VASP was used with PBEsol for all entries. The table holds formation energy and volume per atom. It covers 10 crystals of space group R-3m.

\begin{tabular}{lrr}
\hline
crystal & formation energy (eV/atom) & volume per atom (Å³) \\
\hline
Si7C & 0.44 & 18.36 \\
Cu7Mo6 & 0.18 & 13.02 \\
V3Bi2 & 0.12 & 18.49 \\
AlW2C & 0.02 & 13.09 \\
W3N2 & -0.06 & 11.24 \\
Al4NiHg & -0.24 & 17.29 \\
Co3Ir2Si10 & -0.56 & 13.56 \\
KCoO2 & -1.26 & 10.86 \\
Cs4HfTiCl12 & -2.01 & 29.97 \\
Y4Hf3TiO14 & -3.63 & 12.44 \\
\hline
\end{tabular}

Among these crystals, Cs4HfTiCl12 has the largest volume per atom. KCoO2 has the smallest one. Compare the volume per atom with the formation energy. No clear pattern appears.